# Surface energy and mean nearest-neighbour distance for films with (100) faces

Listed below are 13 films with (100) faces with their surface energy and mean nearest-neighbour distance, all calculated with MACE-MPA-0 in MACE.

```
crystal        crystal structure    film  surface energy (J/m²)  mean nearest-neighbour distance (Å)
Al2AsP(100)               Pmn2_1   9.9 Å                   0.74                                 2.37
MgSn(100)                   Pmmn   7.1 Å                   0.44                                 2.91
CoCu(100)                 P4/nmm   5.4 Å                   1.83                                 2.43
Ni2Pd(100)                  Immm   6.5 Å                   1.98                                 2.46
Co2SiGe(100)                P2_1   4.5 Å                   1.39                                 2.35
Fe2Ni3(100)                 C2/m   7.2 Å                   2.52                                 2.44
Cr3B4(100)                  Immm   4.3 Å                   3.50                                 1.90
NbGa3(100)                I4/mmm   9.4 Å                   1.47                                 2.69
SrBiBrO2(100)               Cmcm  11.7 Å                   0.85                                 2.43
InCu3O2(100)                  P2  13.7 Å                   0.43                                 1.92
Ba2PbAs2(100)             Cmc2_1   4.5 Å                   0.35                                 3.02
Mg3Br4F2(100)             I4/mmm  15.7 Å                   0.05                                 2.28
ZrO2(100)                   C2/m   6.3 Å                   0.54                                 2.02
```

- Values of mean nearest-neighbour distance range from 1.90 Å for Cr3B4(100) up to 3.02 Å for Ba2PbAs2(100).
- Between mean nearest-neighbour distance and surface energy, the table shows no evident link.
- Close in mean nearest-neighbour distance, at 2.44 Å and 2.43 Å, the crystals Fe2Ni3(100) and SrBiBrO2(100) still differ markedly in surface energy, with 2.52 J/m² and 0.85 J/m².